### Volume per atom, density and maximum zone-centre phonon frequency without LO shift for a set of crystals that contain silver

This table summarises the volume per atom, density and maximum zone-centre phonon frequency without LO shift of 7 crystals that contain silver. The values are not measured but were calculated with r2SCAN in VASP 6.6.1.

| crystal | volume per atom (Å³) | density (g/cm³) | max. phonon at Γ, no LO shift (cm⁻¹) |
|---|---|---|---|
| Ag2PdO2 (Immm) | 13.64 | 8.6 | 474.21 |
| Ag2O (CdI2 type) | 14.24 | 9.0 | 326.94 |
| AgInTe2 (P3m1) | 34.36 | 5.8 | 184.92 |
| TlAgSe2 (I-42d) | 29.24 | 6.7 | 174.67 |
| AgAuTe4 (P2/c) | 29.36 | 7.7 | 169.57 |
| AgAu3 (Cu3Au type) | 17.45 | 16.6 | 149.70 |
| AgI (rock salt) | 28.70 | 6.8 | 57.88 |

The density ranges from 5.8 g/cm³ for AgInTe2 to 16.6 g/cm³ for AgAu3. The table shows a broad inverse tendency: where the density is higher, the volume per atom is usually smaller. One departure concerns AgAu3 and Ag2PdO2. With a density of 16.6 g/cm³, AgAu3 exceeds Ag2PdO2 (8.6 g/cm³), while its volume per atom, at 17.45 Å³, is larger than that of Ag2PdO2, at 13.64 Å³. Density is the mean atomic mass divided by the volume per atom. For AgAu3, the mean atomic mass is 175 u, against 71 u for Ag2PdO2, and this heavier average more than offsets its larger volume per atom. That is why AgAu3 is the denser crystal.